# Sheets that contain tantalum compared by work function, layer spacing, density of states near the Fermi level and mean nearest-neighbour distance

This brief covers 17 sheets that contain tantalum. For each, it gives work function, layer spacing, density of states near the Fermi level and mean nearest-neighbour distance. The values come from PBE+D3(BJ) calculations run in the unnamed code.

```
crystal                         form  work function (eV)  layer spacing (Å)  DOS within 0.2 eV of the Fermi level (states/eV per atom)  mean nearest-neighbour distance (Å)
TaWS4                       3 layers                5.85              5.932                                                        0.4                                2.423
Ta4MoS10                    2 layers                5.89              5.958                                                        0.5                                2.445
TaS2       parallel, S over a hollow                5.94              5.975                                                        0.7                                2.469
TaSnS4                      2 layers                5.58              5.662                                                        0.4                                2.483
TaSn2SeS5                   2 layers                5.76              5.849                                                        0.2                                2.494
Zr2HfTaS8                   2 layers                5.30              5.763                                                        0.3                                2.498
TaSeS                       3 layers                4.89              6.191                                                        0.5                                2.503
Ta3VSe8                     2 layers                4.85              6.307                                                        0.4                                2.521
TaSnSe2S2                   2 layers                5.42              5.840                                                        0.4                                2.530
TaWSe4                      2 layers                5.33              6.330                                                        0.6                                2.552
Ta2PdSe5                    2 layers                5.02              6.455                                                        0.2                                2.553
TaMoSe4                     3 layers                5.44              6.305                                                        0.6                                2.553
TaSe2                       5 layers                5.40              6.354                                                        0.8                                2.595
TaSnSe4                     3 layers                5.29              5.939                                                        0.4                                2.613
HfTaSe4                     4 layers                4.82              6.101                                                        0.4                                2.613
ZrHfTaSe6                   2 layers                4.96              6.090                                                        0.3                                2.630
TaGaTe4                     3 layers                4.88              6.366                                                        0.5                                2.746
```

Sorting by mean nearest-neighbour distance roughly reverses the order by work function. The crystals with a larger mean nearest-neighbour distance mostly show a smaller work function. Not every pair fits. For TaSe2, the mean nearest-neighbour distance is 2.595 Å, larger than the 2.503 Å of TaSeS. Its work function of 5.40 eV is larger than the 4.89 eV of TaSeS.

Mean work function: 5.58 eV for the 8 crystals that contain sulfur, 5.11 eV for all others. At the top of the work function range is TaS2, with 5.94 eV. At the bottom is HfTaSe4, with 4.82 eV.